## Calculated formation energy and lattice parameter a of crystals of space group P23

This data set lists the formation energy and lattice parameter a of 7 crystals of space group P23, all calculated with r2SCAN in VASP.

| crystal | formation energy (eV/atom) | a (Å) |
|---|---|---|
| Cu6AsPO8 | -0.9799 | 5.620 |
| Ag6SbAsO8 | -0.7192 | 6.212 |
| Ag6AsPO8 | -1.0120 | 6.083 |
| Na6SbAsO8 | -1.7903 | 6.122 |
| Au6SbAsO8 | -0.2440 | 6.171 |
| Li6AsPO8 | -2.2691 | 5.397 |
| Au6AsPO8 | -0.4863 | 6.127 |

- The formation energy is highest for Au6SbAsO8, with -0.2440 eV/atom, and lowest for Li6AsPO8, with -2.2691 eV/atom.
- Across the table, crystals with a higher formation energy tend to have a larger lattice parameter a as well, although the trend is not strict.
- An example that runs the other way is Cu6AsPO8, whose formation energy of -0.9799 eV/atom is higher than the -1.7903 eV/atom of Na6SbAsO8, while its lattice parameter a, 5.620 Å, is smaller than the 6.122 Å found for Na6SbAsO8.
- In the series Cu6AsPO8 -0.9799 eV/atom, Ag6AsPO8 -1.0120 eV/atom, Au6AsPO8 -0.4863 eV/atom, where only one element changes as it moves down its group, the formation energy does not change in one direction throughout.